Results table: effective electron mass, formation energy, band gap and volume per atom of crystals of space group P-3m1 that contain oxygen

Below are 14 crystals of space group P-3m1 that contain oxygen with their effective electron mass, formation energy, band gap and volume per atom, as calculated using the unnamed plane-wave code with r2SCAN+rVV10.

| crystal | electron mass (mₑ) | formation energy (eV/atom) | band gap (eV) | volume per atom (Å³) |
|---|---|---|---|---|
| MgMn2O8 | 2.851 | −1.5143 | 1.749 | 13.017 |
| Sr3Nb2CdO9 | 0.939 | −2.9642 | 3.366 | 13.777 |
| Sr3CaNb2O9 | 0.727 | −3.2438 | 3.390 | 13.989 |
| ZrTi2Pb3O9 | 0.692 | −2.6444 | 2.436 | 12.882 |
| ScAlCu2O4 | 0.635 | −2.4032 | 2.204 | 11.211 |
| Ba2CaTi3O9 | 0.611 | −3.4685 | 2.208 | 12.216 |
| Sc2Ge2O5 | 0.589 | −2.2771 | 1.078 | 12.839 |
| K3NaTe2O8 | 0.554 | −1.5498 | 3.250 | 16.845 |
| Y2Ge2O5 | 0.437 | −2.2552 | 0.643 | 14.526 |
| Lu2Ge2O5 | 0.381 | −2.2530 | 0.779 | 13.918 |
| Zr3SnPb2O9 | 0.307 | −2.6536 | 2.579 | 14.347 |
| ZrHf2Pb3O9 | 0.287 | −2.7631 | 2.872 | 14.099 |
| Hf3SnPb2O9 | 0.283 | −2.7167 | 2.538 | 13.977 |
| In2Ge2O5 | 0.204 | −1.1673 | 0.493 | 13.273 |

- The highest formation energy in the table belongs to In2Ge2O5 (−1.1673 eV/atom), the lowest to Ba2CaTi3O9 (−3.4685 eV/atom).
- Where band gap is larger, formation energy is usually lower.
- Against the tendency, K3NaTe2O8 shows a larger band gap than Ba2CaTi3O9 (3.250 eV vs. 2.208 eV), while its formation energy is higher (−1.5498 eV/atom vs. −3.4685 eV/atom).